**On the work function and density of states near the Fermi level of films that contain germanium**

For 9 films that contain germanium, the table gives the work function and density of states near the Fermi level. The values come from calculations with HSE06, carried out in the unnamed plane-wave code. The crystal structures had been relaxed beforehand with a different method, PBEsol.

```
crystal	crystal structure	film	work function (eV)	DOS within 0.2 eV of the Fermi level (states/eV per atom)
W2Ge3As(101)	–	12 Å, As at the surface	4.829	0.222
Hf5Si2Ge3Te5(100)	–	10 Å, Si at the surface	4.520	0.233
HfGeTe(100)	–	10 Å, Ge at the surface	4.480	0.215
Hf2Ge2SbP(100)	–	8 Å, P at the surface	4.302	0.447
Hf5Ge3Pb2Te5(100)	–	10 Å, Pb at the surface	4.275	0.231
Hf2Ge2SbAs(100)	–	8 Å, As at the surface	4.233	0.397
Ti7Ru14Si5Ge2(110)	–	15 Å, Ge at the surface	4.210	0.188
Hf2Ge2BiSb(100)	–	8 Å, Bi at the surface	4.021	0.436
BaCo2Ge2(100)	I4/mmm	5.9 Å	3.292	0.217
```

No clear trend links the work function to the density of states near the Fermi level here. Similar densities of states near the Fermi level need not mean similar work functions. For HfGeTe(100) and BaCo2Ge2(100) the density of states near the Fermi level is 0.215 states/eV per atom and 0.217 states/eV per atom, while the work function is 4.480 eV and 3.292 eV.